**Calculated mean nearest-neighbour distance and density for crystals that contain titanium**

Calculations with PBE in Quantum ESPRESSO 7.5 gave mean nearest-neighbour distance and density for 10 crystals that contain titanium, as tabulated below. Mean atomic mass comes directly from the chemical formula, not from the calculations.

```
crystal    structure  mean nearest-neighbour distance (Å)  density (g/cm³)  mean atomic mass (u)
Ca2TiMoO6      Fm-3m                                 2.12            4.413                 32.00
TiGeO4          Pnc2                                 1.89            5.092                 30.75
TiTaAl6         Cmmm                                 2.71            5.094                 48.84
TiCrH           Amm2                                 1.85            5.517                 33.62
ScTi2TaO8        I-4                                 1.90            5.899                 37.47
ZrTiN2          R-3m                                 2.19            6.369                 41.78
TiTaGaO6      P4_2nm                                 1.98            6.642                 43.84
Hf2Ti3N5      I4/mmm                                 2.12            8.957                 57.06
Hf2TiNbN4       Cmmm                                 2.20           10.436                 69.22
TiW             Imma                                 2.70           11.805                115.85
```

Mean atomic mass and mean nearest-neighbour distance tend to rise together: where mean atomic mass is higher, mean nearest-neighbour distance is usually larger. ScTi2TaO8 and Ca2TiMoO6 do not fit this pattern. Mean atomic mass is higher for ScTi2TaO8 (37.47 u against 32.00 u), while its mean nearest-neighbour distance is smaller (1.90 Å against 2.12 Å). The largest mean nearest-neighbour distance in the table belongs to TiTaAl6 at 2.71 Å, the smallest to TiCrH at 1.85 Å.